### Data on crystals of two elements: longitudinal speed of sound and volume per atom

The longitudinal speed of sound and volume per atom of the 18 crystals of two elements in the following table are calculated values, obtained with PBEsol as implemented in the unnamed code.

\begin{tabular}{lrrr}
\hline
crystal & structure & longitudinal speed of sound (km/s) & volume per atom (Å³) \\
\hline
HfTa & Cmmm & 3.595 & 19.210 \\
Nb8In & I4/mmm & 5.049 & 17.942 \\
Nb3Se4 & P6\_3/m & 4.781 & 21.175 \\
NiRu2 & P-62m & 6.507 & 12.455 \\
Al3Rh5 & Cmmm & 6.049 & 13.404 \\
IrO2 & Pa-3 & 6.413 & 9.581 \\
Sc2O3 & R-3 & 8.337 & 12.134 \\
V7Ir & I4/mmm & 6.187 & 12.939 \\
Cd3Ni & Cu3Au type & 3.821 & 17.077 \\
Ge7Sn & Cm & 4.662 & 24.250 \\
LiNi8 & I4/mmm & 6.069 & 10.387 \\
YCd3 & Fm-3m & 3.597 & 21.874 \\
HgS & zinc blende & 3.265 & 25.362 \\
CuPt7 & Fm-3m & 4.410 & 14.619 \\
ThPt2 & cubic Laves & 4.073 & 19.277 \\
CoRu & Cmcm & 6.781 & 11.678 \\
GeC7 & P-43m & 12.870 & 7.075 \\
Sc2Se3 & Immm & 4.541 & 23.472 \\
\hline
\end{tabular}

The longitudinal speed of sound is highest for GeC7, at 12.870 km/s, and lowest for HgS, at 3.265 km/s. In general, a higher longitudinal speed of sound goes along with a smaller volume per atom in this set. The tendency does not hold for every pair. Ge7Sn has the higher longitudinal speed of sound (4.662 km/s against 3.595 km/s for HfTa), yet its volume per atom of 24.250 Å³ is larger than that of HfTa, at 19.210 Å³. The comparison of Nb3Se4 with Cd3Ni yields an exception too, because the longitudinal speed of sound of Nb3Se4 is higher (4.781 km/s against 3.821 km/s) and yet its volume per atom is larger, 21.175 Å³ as opposed to 17.077 Å³ for Cd3Ni.